# Distance to the site's neighbours and change in volume per atom computed for bismuth-doped crystals

Below are distance to the site's neighbours and change in volume per atom of 15 bismuth-doped crystals. All values were calculated in MACE with MACE-MPA-0.

```
crystal     crystal structure                      defect  mean distance to neighbours (Å)  change in volume (%)
Hf3Sb                P6_3/mmc  Bi-doped, cell of 24 atoms                            3.152                 0.871
YHSe                    P-6m2  Bi-doped, cell of 24 atoms                            3.061                 2.891
Sn2TeS3                  R-3m  Bi-doped, cell of 24 atoms                            3.043                 0.096
FeSe                NiAs type  Bi-doped, cell of 32 atoms                            2.901                 0.597
Si5Ge3Sn6                  Cm  Bi-doped, cell of 28 atoms                            2.887                 0.593
SiSn                      R3m  Bi-doped, cell of 32 atoms                            2.886                 0.559
HgSe              zinc blende  Bi-doped, cell of 32 atoms                            2.856                 1.456
InP                 rock salt  Bi-doped, cell of 32 atoms                            2.826                 1.319
HfSnS4                   Imma  Bi-doped, cell of 24 atoms                            2.782                 2.980
TiH2                 fluorite  Bi-doped, cell of 24 atoms                            2.492                 7.644
Hf3TiO8                 I-42m  Bi-doped, cell of 24 atoms                            2.363                 4.646
ZnSiN2                 Pna2_1  Bi-doped, cell of 32 atoms                            2.177                 5.239
SiN2                     Pa-3  Bi-doped, cell of 48 atoms                            2.166                 4.573
Si3GeSn2N8                 Pm  Bi-doped, cell of 28 atoms                            2.139                 7.024
ScVO4                  I4_1/a  Bi-doped, cell of 24 atoms                            2.076                 4.543
```

As the distance to the site's neighbours rises, the change in volume per atom mostly falls. Bi-doped TiH2 is an exception: its distance to the site's neighbours is larger than that of Bi-doped ScVO4 (2.492 Å against 2.076 Å), yet its change in volume per atom is larger (7.644 % against 4.543 %). At 7.644 %, the change in volume per atom of Bi-doped TiH2 is the largest change in volume per atom in the table. At 0.096 %, that of Bi-doped Sn2TeS3 is the smallest change in volume per atom.